# Data set of films with (001) faces with electron affinity, band gap and ionisation energy

With HSE06 in VASP, the electron affinity, band gap and ionisation energy were calculated for 7 films with (001) faces. The table collects the results. The geometries come from an earlier relaxation with PBEsol.

| crystal | crystal structure | film | electron affinity (eV) | band gap (eV) | ionisation energy (eV) |
|---|---|---|---|---|---|
| GeO2(001) | rutile | 7.2 Å | 6.1 | 2.302 | 8.353 |
| SiGeO4(001) | P-42_1m | 11.2 Å | 5.0 | 2.765 | 7.733 |
| NiWO4(001) | P2/c | 7.4 Å | 4.7 | 3.207 | 7.872 |
| TiGeO4(001) | P2_1/c | 4.9 Å | 4.1 | 4.211 | 8.274 |
| LiGaO2(001) | I4_1/amd | 6.4 Å | 3.8 | 2.986 | 6.765 |
| AgCl(001) | – | 8 Å, Ag at the surface | 3.7 | 2.540 | 6.263 |
| CaTiO3(001) | Pnma | 8.0 Å | 3.3 | 3.832 | 7.126 |

On the whole, ionisation energy follows electron affinity: where the electron affinity is larger, the ionisation energy tends to be higher. One exception is SiGeO4(001): its electron affinity is larger than that of TiGeO4(001) (5.0 eV against 4.1 eV), yet its ionisation energy is lower, at 7.733 eV against 8.274 eV. For the crystals that contain germanium, 3 in number, the mean electron affinity is 5.1 eV. The rest come to 3.9 eV. Of all entries, GeO2(001) has the largest electron affinity (6.1 eV) and CaTiO3(001) the smallest (3.3 eV).